## Surface energy, density of states near the Fermi level and work function of films with (11-20) faces

The table below gives the surface energy, density of states near the Fermi level and work function of 9 films with (11-20) faces. All values were obtained from PBEsol calculations carried out in GPAW.

```
crystal         crystal structure   film  surface energy (J/m²)  DOS within 0.2 eV of the Fermi level (states/eV per atom)  work function (eV)
PdTe2(11-20)            CdI2 type  8.1 Å                    0.8                                                        0.6                 4.7
HfVN2(11-20)                P-6m2  3.6 Å                    1.7                                                        0.6                 2.8
NiGe(11-20)                  R-3m  5.6 Å                    1.1                                                        0.6                 4.6
CaSi2(11-20)            CdI2 type  5.8 Å                    0.9                                                        0.5                 4.1
TaNb3N4(11-20)              P-6m2  4.4 Å                    2.9                                                        0.7                 4.1
FePdSi4(11-20)               R-3m  5.6 Å                    1.6                                                        0.4                 4.9
TaB2(11-20)                P6/mmm  6.2 Å                    2.7                                                        0.2                 4.9
CoCuSn(11-20)            P6_3/mmc  6.4 Å                    1.1                                                        1.2                 4.6
VAl(11-20)                WC type  8.2 Å                    2.2                                                        1.2                 4.0
```

No clear relationship between the surface energy and the work function is apparent in this table.